Computed values of net spin moment per atom and density of states near the Fermi level for crystals of space group R-3m

The table below lists the net spin moment per atom and density of states near the Fermi level of 7 crystals of space group R-3m, as calculated with PBEsol in VASP.

| crystal | net moment per atom (μB) | DOS within 0.2 eV of the Fermi level (states/eV per atom) |
|---|---|---|
| Cu5Ru | 0.128 | 0.95 |
| Fe2Ni2Pt | 1.384 | 0.83 |
| CoGe | 0.094 | 0.83 |
| Mn2GaCdNi4 | 1.040 | 0.73 |
| Al2Fe5 | 1.431 | 0.68 |
| Cr2SeO | 1.866 | 0.66 |
| Fe6CoPt | 2.256 | 0.66 |

On the whole, a larger net spin moment per atom is accompanied by a lower density of states near the Fermi level, though some exceptions occur. The trend does not hold for Cu5Ru and CoGe: although Cu5Ru has the larger net spin moment per atom of the two (0.128 μB against 0.094 μB), its density of states near the Fermi level of 0.95 states/eV per atom is higher than the 0.83 states/eV per atom of CoGe. At one end of the range lies Fe6CoPt, whose net spin moment per atom of 2.256 μB is the largest in the table. At the other end lies CoGe, with 0.094 μB.